# Computed work function, maximum atomic spin moment and surface energy of films with (100) faces

Using VASP at the PBE level, we obtain the work function, maximum atomic spin moment and surface energy of 14 films with (100) faces, listed in the table.

| crystal | crystal structure | film | work function (eV) | max. spin moment of an atom (μB) | surface energy (J/m²) |
|---|---|---|---|---|---|
| TiNbO4(100) | I-4m2 | 3.9 Å | 3.989 | 0.0 | 0.488 |
| TiWO4(100) | Imm2 | 8.0 Å | 3.885 | 0.8 | 0.597 |
| CaTiBePb2(100) | P4/nmm | 4.5 Å | 3.716 | 1.2 | 0.671 |
| GdPd2P2(100) | I4/mmm | 6.2 Å | 4.036 | 6.8 | 1.149 |
| MoO2(100) | P4_2/mnm | 4.7 Å | 4.362 | 1.3 | 1.158 |
| MgMn2Ir(100) | Ama2 | 4.5 Å | 4.047 | 3.8 | 1.343 |
| CeRuPO(100) | P4/nmm | 8.0 Å | 3.759 | 0.6 | 1.505 |
| CoPd(100) | C2/m | 13.1 Å | 4.869 | 2.0 | 1.527 |
| Al2CoNi(100) | I4/mmm | 8.1 Å | 4.817 | 0.2 | 1.724 |
| MnFeNi2(100) | I-4m2 | 3.6 Å | 4.068 | 3.9 | 1.938 |
| Ni2Pt(100) | Immm | 6.7 Å | 4.683 | 0.8 | 2.026 |
| Ni3Cu(100) | I4/mmm | 5.3 Å | 4.857 | 0.7 | 2.062 |
| Fe2CoNi(100) | I-4m2 | 7.0 Å | 4.405 | 2.9 | 2.337 |
| FeCoB2(100) | Pmn2_1 | 6.0 Å | 5.000 | 2.0 | 3.016 |

The work function and the surface energy tend to move together: where the work function is larger, the surface energy is usually higher too. A comparison of CoPd(100) and Fe2CoNi(100) runs against this tendency. CoPd(100) has the larger work function of the two (4.869 eV against 4.405 eV), while its surface energy (1.527 J/m²) is lower than that of Fe2CoNi(100) (2.337 J/m²). GdPd2P2(100) and CeRuPO(100) contradict the tendency too. The work function is 4.036 eV for GdPd2P2(100) and 3.759 eV for CeRuPO(100), so GdPd2P2(100) has the larger work function, yet the surface energy of GdPd2P2(100), at 1.149 J/m², is lower than the value of 1.505 J/m² for CeRuPO(100). The work function barely separates MoO2(100) (4.362 eV) from Fe2CoNi(100) (4.405 eV), while the surface energy does: 1.158 J/m² against 2.337 J/m². For the 4 crystals that contain cobalt, the mean work function is 4.773 eV, compared with 4.140 eV for the rest.